For this exercise I calculated the band gap and effective electron mass of 8 crystals that contain aluminium with PW91, running VASP, and collected the results in the table below. I took crystal structures that had already been relaxed with PBEsol. The mean atomic mass column is taken from the formula, not from the calculations.

```json
[
  {"crystal": "Al2GaInSbAs5 (Cm)", "band gap (eV)": 0.31, "electron mass (mₑ)": 0.22, "mean atomic mass (u)": 73},
  {"crystal": "Al2B2Sb2AsP (R3m)", "band gap (eV)": 0.66, "electron mass (mₑ)": 0.33, "mean atomic mass (u)": 53},
  {"crystal": "Al3SbAs2 (P3m1)", "band gap (eV)": 0.75, "electron mass (mₑ)": 0.11, "mean atomic mass (u)": 59},
  {"crystal": "GaAlAs2 (Cm)", "band gap (eV)": 1.13, "electron mass (mₑ)": 0.07, "mean atomic mass (u)": 62},
  {"crystal": "La2YAlO6 (P4/mmm)", "band gap (eV)": 1.82, "electron mass (mₑ)": 0.78, "mean atomic mass (u)": 49},
  {"crystal": "AlAgGe2O6 (R-3)", "band gap (eV)": 1.97, "electron mass (mₑ)": 0.37, "mean atomic mass (u)": 38},
  {"crystal": "AlInO3 (R32)", "band gap (eV)": 2.64, "electron mass (mₑ)": 0.27, "mean atomic mass (u)": 38},
  {"crystal": "AlTlF4 (I4/mcm)", "band gap (eV)": 4.23, "electron mass (mₑ)": 0.54, "mean atomic mass (u)": 51}
]
```

- No crystal in the table has a band gap above that of AlTlF4 (4.23 eV) or below that of Al2GaInSbAs5 (0.31 eV).
- I see a tendency for mean atomic mass and band gap to move in opposite directions, with some exceptions.
- There are exceptions, such as GaAlAs2 and Al2B2Sb2AsP: GaAlAs2 has the higher mean atomic mass (62 u against 53 u), yet its band gap is larger (1.13 eV against 0.66 eV).
- I also find an exception in AlTlF4 and AlAgGe2O6. With a higher mean atomic mass than AlAgGe2O6 (51 u versus 38 u), AlTlF4 still has a larger band gap, 4.23 eV versus 1.97 eV.
- If I take only the 4 crystals that contain arsenic, the mean band gap is 0.71 eV. Without them it is 2.67 eV.